The following table holds calculated values of the minimum optical phonon frequency, density and longitudinal speed of sound for 8 crystals of space group Cm that contain nitrogen. The calculations were done with MACE-MPA-0 in MACE 0.3.16.

| crystal | min. optical phonon at Γ (cm⁻¹) | density (g/cm³) | longitudinal speed of sound (km/s) |
|---|---|---|---|
| Al3AsPN | 68 | 3.2 | 6.7 |
| Ge4SN4O | 90 | 4.4 | 5.5 |
| ZrHf2Ti3N6 | 99 | 8.6 | 7.1 |
| HfTaNbN3 | 106 | 12.4 | 6.6 |
| ZrNb2CrN4 | 106 | 7.3 | 7.4 |
| Zr3Ti3CrN7 | 121 | 6.3 | 7.9 |
| AlGa5N6 | 138 | 5.5 | 7.3 |
| Ti2TaN3 | 181 | 8.7 | 7.6 |

The longitudinal speed of sound is highest for Zr3Ti3CrN7 (7.9 km/s) and lowest for Ge4SN4O (5.5 km/s). Where the longitudinal speed of sound is higher, the minimum optical phonon frequency is mostly higher too. This does not hold for ZrHf2Ti3N6 and HfTaNbN3. The longitudinal speed of sound of ZrHf2Ti3N6 is higher (7.1 km/s against 6.6 km/s), but its minimum optical phonon frequency is lower, at 99 cm⁻¹ against 106 cm⁻¹. The mean longitudinal speed of sound is 7.5 km/s among the 3 crystals that contain titanium and 6.7 km/s among the others.